Using the unnamed code, the defect formation energy, gap between filled and empty levels, maximum shift of a host atom and outward shift of the neighbours were calculated at the PBE level for 7 point defects in crystals that contain oxygen, and the values are summarised in the following table.

\begin{tabular}{lrrrrrr}
\hline
crystal & crystal structure & defect & defect formation energy (eV) & gap between filled and empty levels (eV) & max. shift of a host atom (Å) & mean outward shift of neighbours (Å) \\
\hline
ZrTiPb2O6 & I4mm & O vacancy (next to 1 Zr), cell of 29 atoms & 5.1 & 0.00 & 0.069 & 0.0 \\
InGaZnO4 & R3m & O vacancy (next to 1 Ga), +0.8\% biaxial strain in the (0001) plane, cell of 27 atoms & 4.1 & 0.30 & 0.136 & 0.1 \\
MgZn3O4 & Cm & O vacancy (site 4 of 8), cell of 31 atoms & 4.2 & 1.23 & 0.157 & -0.1 \\
MgZn2O3 & Cmc2\_1 & Zn vacancy (site 1 of 2), cell of 23 atoms & 5.6 & 0.00 & 0.214 & 0.2 \\
Zn2In2CdO6 & R3m & Zn-on-In antisite (5-fold site), cell of 44 atoms & 1.1 & 0.00 & 0.262 & 0.0 \\
CaCrO4 & I4\_1/amd & O vacancy, cell of 35 atoms & 4.1 & 0.00 & 0.323 & 0.3 \\
InCu7O4 & C2/m & In-on-Cu antisite (site 3 of 4), cell of 24 atoms & 0.1 & 0.19 & 0.529 & 0.5 \\
\hline
\end{tabular}

In general, the maximum shift of a host atom tends to be larger where the outward shift of the neighbours is larger. This tendency is not without exceptions. The O vacancy in ZrTiPb2O6 has a larger outward shift of the neighbours than the O vacancy in MgZn3O4 (0.0 Å against -0.1 Å), yet its maximum shift of a host atom is smaller (0.069 Å against 0.157 Å). The In-on-Cu antisite in InCu7O4 shows the largest maximum shift of a host atom (0.529 Å) and the O vacancy in ZrTiPb2O6 the smallest (0.069 Å).